Point defects in crystals that contain tin and their calculated change in volume per atom, distance to the site's neighbours and maximum gap near the Fermi level

For 9 point defects in crystals that contain tin, the table reports change in volume per atom, distance to the site's neighbours and maximum gap near the Fermi level as obtained from calculations with r2SCAN+D3(BJ)-ATM. These calculations were carried out in the unnamed code.

| crystal | crystal structure | defect | change in volume (%) | mean distance to neighbours (Å) | max. gap near the Fermi level (eV) |
|---|---|---|---|---|---|
| Ca2SnO4 | Pbam | Au-doped, cell of 28 atoms | 0.164 | 2.150 | 0.66 |
| Ba2ZrSnO6 | Fm-3m | Al-doped, cell of 40 atoms | -1.729 | 1.985 | 4.73 |
| Cu2ZnSnSe4 | I-4 | Zr-doped, cell of 40 atoms | -0.029 | 2.555 | 0.38 |
| TiSn3O8 | C222 | 11.1% Sb | 0.575 | 2.021 | 3.06 |
| SnO2 | rutile | 6.25% Pd | -0.701 | 2.011 | 1.96 |
| SnSe2 | CdI2 type | Zr-doped, cell of 27 atoms | 0.344 | 2.718 | 0.77 |
| ThPtSn | half-Heusler | La-doped, cell of 24 atoms | 0.209 | 3.017 | 0.84 |
| Cu2ZnSnS4 | I-4 | B-doped, cell of 32 atoms | -4.868 | 1.979 | 0.82 |
| SnSeS | P-3m1 | Cl-doped, −0.8% biaxial strain in the (0001) plane, cell of 24 atoms | 0.278 | 2.756 | 0.81 |

- The data show a tendency for the change in volume per atom and the distance to the site's neighbours to move together. A crystal with a larger change in volume per atom mostly has a larger distance to the site's neighbours.
- TiSn3O8 with 11.1% Sb runs against this tendency when compared with La-doped ThPtSn. Its change in volume per atom is larger, with 0.575 % as opposed to 0.209 %. Its distance to the site's neighbours, however, is smaller, with 2.021 Å as opposed to 3.017 Å.
- The mean distance to the site's neighbours is 2.042 Å over the 4 crystals that contain oxygen. Over all other crystals it is 2.605 Å.